# Table of density of states near the Fermi level, Fermi velocity and volume per atom for crystals that contain niobium

For 9 crystals that contain niobium, we calculated the density of states near the Fermi level, Fermi velocity and volume per atom with r2SCAN, using the unnamed plane-wave code. The results are collected in the table.

```
crystal	DOS within 0.2 eV of the Fermi level (states/eV per atom)	mean Fermi velocity (×10⁵ m/s)	volume per atom (Å³)
Nb2W (I4/mmm)	1.0	5.38	17.21
NbRu (WC type)	1.1	4.13	15.66
Nb2CuIr (Pmm2)	0.8	3.40	15.43
NbCrMo (P3m1)	0.6	6.41	15.01
NbGaRhRu (P4mm)	0.6	4.03	14.66
NbAl2Ni (Heusler)	0.9	2.96	14.32
Nb2SiC (R-3m)	0.6	4.68	14.20
NbVCS (R3m)	0.6	3.09	12.77
NbCrC2 (P-6m2)	0.6	3.18	9.91
```

The largest volume per atom in the table belongs to Nb2W and the smallest volume per atom to NbCrC2. As a tendency, a crystal with a higher density of states near the Fermi level also has a larger volume per atom. One exception is NbAl2Ni, whose density of states near the Fermi level of 0.9 states/eV per atom is higher than the 0.6 states/eV per atom of NbCrMo, whilst its volume per atom, 14.32 Å³, is smaller than 15.01 Å³.